The data set covers 10 crystals of two elements. For each crystal it gives maximum atomic spin moment and elastic constant C11, calculated with PBEsol using the unnamed plane-wave code.

| crystal | max. spin moment of an atom (μB) | C11 (GPa) |
|---|---|---|
| VAu (P4/nmm) | 0.36 | 215.18 |
| HfCo2 (cubic Laves) | 0.16 | 306.54 |
| Co4W (I4/m) | 0.94 | 395.97 |
| CoAg3 (Cu3Au type) | 1.63 | 155.15 |
| SmY (NiAs type) | 5.99 | 55.14 |
| CoPt3 (Cu3Au type) | 1.91 | 367.44 |
| HfCu (CsCl type) | 0.17 | 155.67 |
| FeSb3 (Im-3) | 0.90 | 188.18 |
| NdS (rock salt) | 3.32 | 201.10 |
| Co7Ni2 (P-31m) | 1.71 | 435.13 |

The maximum atomic spin moments and the elastic constants C11 in this table are not clearly related. The maximum atomic spin moment ranges from 0.16 μB for HfCo2 to 5.99 μB for SmY.